### Computed values of electron affinity, band gap and mean nearest-neighbour distance for films with (110) faces that contain fluorine

Calculations with PBE in the unnamed plane-wave code were carried out for 6 films with (110) faces that contain fluorine. The table gives the resulting electron affinity, band gap and mean nearest-neighbour distance.

```
crystal         crystal structure                    film  electron affinity (eV)  band gap (eV)  mean nearest-neighbour distance (Å)
Cs5Cl3F2(110)                   –  14 Å, F at the surface                   0.765          3.535                                 3.31
SrF2(110)                fluorite                  10.4 Å                   0.999          5.439                                 2.47
Cs2YAgF6(110)               Fm-3m                   6.6 Å                   2.950          3.059                                 2.35
Cs2TlMoF6(110)              Fm-3m                  13.5 Å                   2.049          0.968                                 2.31
K2MgMnF6(110)                C2/m                   6.2 Å                   1.690          2.154                                 2.08
NaFeF3(110)                  Cmcm                  12.1 Å                   3.676          0.288                                 2.07
```

Of the crystals in the table, Cs5Cl3F2(110) has the largest mean nearest-neighbour distance (3.31 Å) and NaFeF3(110) the smallest (2.07 Å). In most cases, a crystal with a larger band gap also has a larger mean nearest-neighbour distance. Comparing SrF2(110) with Cs5Cl3F2(110) gives a counterexample. The band gap is larger for SrF2(110) (5.439 eV against 3.535 eV), while the mean nearest-neighbour distance is smaller (2.47 Å against 3.31 Å).